This table gives 9 crystals of space group C2/m that contain germanium with their mean nearest-neighbour distance, lattice parameter c and formation energy, calculated in the unnamed plane-wave code with HSE06.

| crystal | mean nearest-neighbour distance (Å) | c (Å) | formation energy (eV/atom) |
|---|---|---|---|
| Sc2Ge2O7 | 1.80 | 4.9227 | -2.6735 |
| Mg2SiGeO6 | 1.87 | 6.7909 | -2.3636 |
| Ca2Ge3O8 | 1.93 | 4.9175 | -2.2280 |
| IrGe | 2.49 | 5.4501 | -0.3371 |
| GeSn2Se4 | 2.76 | 6.9120 | -0.2597 |
| RuGe | 2.49 | 5.5840 | -0.1991 |
| GeSn2Te2Se2 | 2.87 | 7.0916 | -0.1713 |
| GeSn2Te4 | 2.96 | 7.3692 | -0.1280 |
| CoGe | 2.35 | 4.8706 | 0.0626 |

On the whole, mean nearest-neighbour distance follows lattice parameter c: the larger the lattice parameter c, the larger the mean nearest-neighbour distance, with exceptions. Sc2Ge2O7 and CoGe go against this: Sc2Ge2O7 has the larger lattice parameter c (4.9227 Å against 4.8706 Å) but the smaller mean nearest-neighbour distance (1.80 Å against 2.35 Å). With lattice parameter c at 4.9227 Å for Sc2Ge2O7 and 4.8706 Å for CoGe, mean nearest-neighbour distance still separates them: 1.80 Å and 2.35 Å. GeSn2Te4 has the largest lattice parameter c at 7.3692 Å. CoGe has the smallest lattice parameter c at 4.8706 Å. Lattice parameter c averages 7.1243 Å over the 3 crystals that contain tin and 5.4226 Å over the remaining ones.